Below are the distance to the site's neighbours and density of states near the Fermi level of 14 point defects in crystals that contain selenium. They come from PBE+D3(BJ) calculations in VASP 6.6.1.

```
crystal	crystal structure	defect	mean distance to neighbours (Å)	DOS within 0.4 eV of the Fermi level (states/eV per atom)
ReMo3Se2S6	Cm	16.7% Cl	2.723	0.20
TiSnSe4	P-3m1	Al-doped, +1% biaxial strain in the (0001) plane, cell of 24 atoms	2.577	0.24
Sn2TeSe2S	P3m1	As-doped, −1% biaxial strain in the (0001) plane, cell of 24 atoms	2.718	0.25
NbMo3Se4S4	P3m1	I-doped, cell of 36 atoms	2.749	0.27
ZrSnSe4	P2/m	Sb-doped, cell of 24 atoms	3.002	0.28
Sn2TeSeS2	P3m1	Br-doped, −2% biaxial strain in the (0001) plane, cell of 24 atoms	2.928	0.28
Hf4Te5Se3	P3m1	Sb-doped, cell of 36 atoms	2.898	0.29
TaWSe4	P-6m2	Sc-doped, cell of 24 atoms	2.635	0.30
TiMoSe2S2	P3m1	Sb-doped, cell of 24 atoms	2.652	0.32
Pt2Se3S	P3m1	16.7% I	2.766	0.35
TiPtSe4	P-3m1	25% As	2.600	0.37
NbWTeSe3	Pm	8.33% P	2.435	0.42
MoTeSe	Pm	12.5% Sb	2.929	0.42
VSeS	P3m1	8.33% Br	2.535	0.52
```

The distance to the site's neighbours is largest for Sb-doped ZrSnSe4, at 3.002 Å, and smallest for NbWTeSe3 with 8.33% P, at 2.435 Å. Distance to the site's neighbours and density of states near the Fermi level vary without a clear pattern across the table. The mean distance to the site's neighbours is 2.610 Å among the 3 crystals that contain titanium and 2.756 Å among the remaining ones. Br-doped Sn2TeSeS2 and MoTeSe with 12.5% Sb have nearly the same distance to the site's neighbours, 2.928 Å and 2.929 Å. Their densities of states near the Fermi level differ clearly: 0.28 states/eV per atom and 0.42 states/eV per atom.